The table covers 9 crystals of space group P3m1 that contain tellurium. Its columns give the band gaps, computed with HSE06 in VASP. The structures were relaxed beforehand with rVV10. Unlike the other values, the mean atomic mass is simply worked out from the formula.

| crystal | mean atomic mass (u) | band gap (eV) |
|---|---|---|
| ScGaGe2Te5 | 99.77 | 0.000 |
| Bi5SbTe3Se3 | 148.86 | 0.000 |
| WTeS | 114.50 | 0.000 |
| TiTeS | 69.18 | 0.000 |
| Mo4TeS7 | 61.32 | 0.375 |
| W4TeS7 | 90.62 | 0.620 |
| ScGe2SbTe5 | 105.55 | 0.653 |
| Sc2GeSb2Te7 | 108.27 | 0.696 |
| ZnPbTe2 | 131.94 | 0.913 |

There is no clear link between mean atomic mass and band gap in this table.